For 8 films that contain gallium, we calculated the electron affinity and band gap with PBEsol, using Quantum ESPRESSO. The results are collected in the table below.

```
crystal	crystal structure	film	electron affinity (eV)	band gap (eV)
SrLaGaO4(100)	I4mm	3.8 Å	1.80	2.8
La3Ga3Se2O7(100)	–	8 Å, Se at the surface	4.75	1.1
Ga3P2N(10-10)	–	10 Å, N at the surface	4.23	0.8
Ga2SbAs(10-10)	–	8 Å, As at the surface	4.45	0.7
GaInSbAs(11-20)	P3m1	6.5 Å	4.39	0.7
Al4Ga2Bi3Sb3(11-20)	–	9 Å, Bi at the surface	3.89	0.5
GaInCu2O4(11-20)	P-3m1	4.7 Å	4.32	0.3
GaN(001)	rock salt	8.4 Å	4.40	0.3
```

In this table, the band gap shows no clear dependence on the electron affinity.